Collected here are the change in volume per atom, substitution energy and distance to the site's neighbours of 8 gallium-doped crystals that contain sulfur. None of the values is taken from experiment, since each was obtained in an r2SCAN+D3(BJ) calculation with the unnamed plane-wave code.

```
crystal     crystal structure                      defect  change in volume (%)  substitution energy (eV)  mean distance to neighbours (Å)
HgS               zinc blende  Ga-doped, cell of 54 atoms                −0.431                    −1.097                             2.32
ZnIn2S4                P6_3mc  Ga-doped, cell of 42 atoms                 1.015                     0.181                             2.31
Nb2PdSe2S4               C2/m  Ga-doped, cell of 45 atoms                 0.619                     0.440                             2.41
HfSn3SeS7                 R3m  Ga-doped, cell of 48 atoms                −1.059                     0.888                             2.51
Zn2In2S5                  R3m  Ga-doped, cell of 36 atoms                 1.321                     1.540                             2.38
ZnCu2SiS4              Pmn2_1  Ga-doped, cell of 32 atoms                 1.230                     1.659                             2.45
Nb2Sn2SeS7               P3m1  Ga-doped, cell of 36 atoms                 1.198                     1.917                             2.53
HfS2                CdI2 type  Ga-doped, cell of 27 atoms                −2.373                     5.070                             2.49
```

Of all the crystals listed, Ga-doped HfS2 shows the highest substitution energy (5.070 eV) and Ga-doped HgS the lowest (−1.097 eV). As a rule, though not without exceptions, the crystals with a larger distance to the site's neighbours are also those with a higher substitution energy. One pair that departs from this trend is Ga-doped HfSn3SeS7 and Ga-doped ZnCu2SiS4. Although the distance to the site's neighbours of Ga-doped HfSn3SeS7 is larger (2.51 Å compared with 2.45 Å), its substitution energy of 0.888 eV is lower than the 1.659 eV found for Ga-doped ZnCu2SiS4. The defects are neutral, and their energies refer to atoms exchanged with the pure elements.